## Density of states near the Fermi level and formation energy of crystals of three elements

Calculations with rev-vdW-DF2 in Quantum ESPRESSO 7.5 were performed for 16 crystals of three elements, and the resulting density of states near the Fermi level and formation energy are collected in the table below. The mean atomic mass in the table is not a result of the calculations but follows from the formula.

```
crystal	mean atomic mass (u)	DOS within 0.2 eV of the Fermi level (states/eV per atom)	formation energy (eV/atom)
GaBAs2 (P-6m2)	57.59	0.040	0.6684
GePbAs2 (R3m)	107.42	0.173	0.1298
InBN2 (P-3m1)	38.41	0.181	0.2388
GePb3C6 (R3m)	76.63	0.193	1.1348
GeSn4C3 (R3m)	72.94	0.218	0.7571
LiSn2C4 (Amm2)	41.77	0.255	0.6957
In3Sb2N (Immm)	100.33	0.346	0.1700
CdPbSe2 (P-6m2)	119.39	0.358	-0.2975
HfTiTe4 (P-3m1)	122.79	0.389	-0.7642
SnPbTe3 (R3m)	141.74	0.538	-0.1983
WSnTe4 (P3m1)	135.49	0.579	0.1263
PdReS4 (P2/m)	70.14	0.590	-0.3164
NbPtS4 (P2/m)	69.37	0.593	-0.6877
ReSeS (P-3m1)	99.08	0.687	-0.2639
TiReS4 (P-6m2)	60.39	0.706	-0.8885
TiReTe4 (P-6m2)	124.08	0.712	-0.2109
```

The density of states near the Fermi level ranges from 0.040 states/eV per atom for GaBAs2 to 0.712 states/eV per atom for TiReTe4. Crystals with a higher density of states near the Fermi level mostly have a lower formation energy.

This does not hold for TiReTe4 and HfTiTe4. The density of states near the Fermi level of TiReTe4 is higher (0.712 states/eV per atom against 0.389 states/eV per atom), but its formation energy is higher (−0.2109 eV/atom against −0.7642 eV/atom). For the 4 crystals that contain rhenium, the mean density of states near the Fermi level is 0.674 states/eV per atom. For the remaining crystals it is 0.322 states/eV per atom.